## Calculated volume per atom, transverse speed of sound and Young's modulus for crystals of two elements

For 13 crystals of two elements I have put together the volume per atom, transverse speed of sound and Young's modulus below. None of these numbers are measured. They come from PET-OMAD-S calculations run in UPET 0.3.1.

| crystal | structure | volume per atom (Å³) | transverse speed of sound (km/s) | Young's modulus (GPa) |
|---|---|---|---|---|
| CoB | Pnma | 7.511 | 4.60 | 417.6 |
| Al2Ru | Fddd | 13.688 | 3.92 | 241.6 |
| Pt3Ru | Cu3Au type | 14.558 | 2.42 | 302.9 |
| YCu | CsCl type | 20.069 | 2.31 | 87.5 |
| NbW2 | cubic Laves | 17.104 | 2.43 | 235.7 |
| VH2 | fluorite | 6.009 | 2.97 | 118.9 |
| CuRu3 | P-6m2 | 13.034 | 3.31 | 329.5 |
| OsRe | Pmma | 14.199 | 2.93 | 481.9 |
| WO3 | ReO3 type | 13.781 | 4.23 | 318.3 |
| Li3Bi | Fm-3m | 18.384 | 1.92 | 46.7 |
| K2S3 | Pnma | 26.135 | 1.94 | 21.6 |
| AlF3 | ReO3 type | 11.799 | 5.03 | 187.4 |
| TaAu | P4/mmm | 16.868 | 2.05 | 208.4 |

There is a tendency for a higher transverse speed of sound to go with a smaller volume per atom. It is a tendency, not a strict rule. An example that does not fit is WO3, whose transverse speed of sound of 4.23 km/s is higher than the 2.97 km/s of VH2, while its volume per atom, at 13.781 Å³, is larger than the 6.009 Å³ of VH2.